# Table of density and band gap for crystals of space group C2 that contain nitrogen

None of the numbers below were measured. The density and band gap of these 11 crystals of space group C2 that contain nitrogen were calculated with r2SCAN in the unnamed plane-wave code. The mean atomic mass is not a calculated result. It follows directly from each crystal's formula.

| crystal | density (g/cm³) | mean atomic mass (u) | band gap (eV) |
|---|---|---|---|
| Au4Br3N3 | 8.8 | 107.0 | 0.21 |
| NbW2CN2 | 13.2 | 83.4 | 0.00 |
| Zr3Hf2VN6 | 9.3 | 63.8 | 0.00 |
| Nb2Ag2N3F3 | 6.4 | 50.1 | 1.47 |
| Al2Ga4P5N | 3.8 | 41.8 | 1.32 |
| LiNb2AgN3F3 | 5.2 | 40.0 | 1.49 |
| Al2Ga4PN5 | 4.8 | 36.2 | 1.43 |
| YSc4GaN6 | 5.0 | 35.2 | 0.88 |
| YSc3Al2N6 | 4.5 | 30.1 | 0.92 |
| Si3Ge3N8 | 4.7 | 29.6 | 3.55 |
| NaLi3H8N4 | 1.3 | 6.7 | 3.17 |

Look down the table and a trend appears: crystals whose band gap is larger usually have a mean atomic mass that is lower. Compare Nb2Ag2N3F3 with YSc4GaN6. Nb2Ag2N3F3 has a larger band gap, 1.47 eV against 0.88 eV, and still its mean atomic mass, at 50.1 u, is higher than that of YSc4GaN6, at 35.2 u. Likewise, LiNb2AgN3F3 has a larger band gap than YSc3Al2N6 (1.49 eV and 0.92 eV respectively), yet its mean atomic mass is higher: 40.0 u, compared with 30.1 u for YSc3Al2N6.